# Crystals that contain vanadium compared by maximum atomic spin moment and band gap

For 14 crystals that contain vanadium, the table gives the maximum atomic spin moment and band gap that PBEsol+U calculations in VASP yield. A relaxation with PBE precedes these calculations and supplies the structures. We take the mean atomic mass from the chemical formula. No calculation is needed for it.

| crystal | structure | max. spin moment of an atom (μB) | mean atomic mass (u) | band gap (eV) |
|---|---|---|---|---|
| LaGdV2O6 | P4/mmm | 6.919 | 49.4 | 0.0 |
| HfV3O8 | P2/m | 1.096 | 38.3 | 1.1 |
| GdV2BiO8 | I-4m2 | 6.851 | 49.7 | 2.8 |
| TaVO4 | Cmmm | 1.962 | 49.3 | 0.0 |
| VMnB2O6 | R-3 | 4.474 | 22.3 | 0.0 |
| HfTiV2O8 | Cmm2 | 1.098 | 38.0 | 0.3 |
| TiV3O6 | R3m | 1.371 | 29.7 | 0.0 |
| TiVO4 | Cm | 1.041 | 27.1 | 1.2 |
| VO2 | P4_2/mnm | 1.179 | 27.6 | 0.0 |
| VWO4 | Cmmm | 1.919 | 49.8 | 0.0 |
| ZrHfTiVO8 | Cmm2 | 1.024 | 41.4 | 1.6 |
| VO | R-3m | 2.531 | 33.5 | 2.5 |
| VNCl | Cmmm | 1.517 | 33.5 | 0.0 |
| VCrO4 | P-42_1m | 2.786 | 27.8 | 0.5 |

The data give no clear link between the maximum atomic spin moment and the mean atomic mass. The smallest maximum atomic spin moment belongs to ZrHfTiVO8 (1.024 μB), the largest maximum atomic spin moment to LaGdV2O6 (6.919 μB).